The following table gives the effective hole mass, volume per atom and band gap for 10 crystals of space group Cm that contain phosphorus. Every entry is the result of an LDA calculation performed with CP2K.

```
crystal,hole mass (mₑ),volume per atom (Å³),band gap (eV)
Al3AsP2,0.412,20.749,1.73
B3AsP2,0.351,11.922,0.95
AlGa3P4,0.285,19.788,1.35
B4SbAsP2,0.268,13.247,0.63
AlGa3AsP3,0.209,20.362,1.38
Ga3AsP2,0.202,20.497,0.99
Al2GaSb2P,0.180,25.100,0.72
AlGa4As3P2,0.167,21.209,1.17
Ga4As3P,0.121,21.544,0.68
Ga2In4AsP5,0.116,23.483,0.61
```

Of the crystals in the table, Al3AsP2 has the largest effective hole mass, 0.412 mₑ, and Ga2In4AsP5 the smallest, 0.116 mₑ. By and large, effective hole mass and volume per atom run against each other in this table. A counterexample: Al3AsP2 (effective hole mass 0.412 mₑ, volume per atom 20.749 Å³) and B4SbAsP2 (effective hole mass 0.268 mₑ, volume per atom 13.247 Å³). The effective hole mass of Al3AsP2 is larger, yet its volume per atom is larger. A further exception concerns Al2GaSb2P and Ga4As3P: Al2GaSb2P has the larger effective hole mass (0.180 mₑ against 0.121 mₑ), yet its volume per atom of 25.100 Å³ is larger than the 21.544 Å³ of Ga4As3P. The 7 crystals that contain gallium have a mean effective hole mass of 0.183 mₑ, the others one of 0.344 mₑ.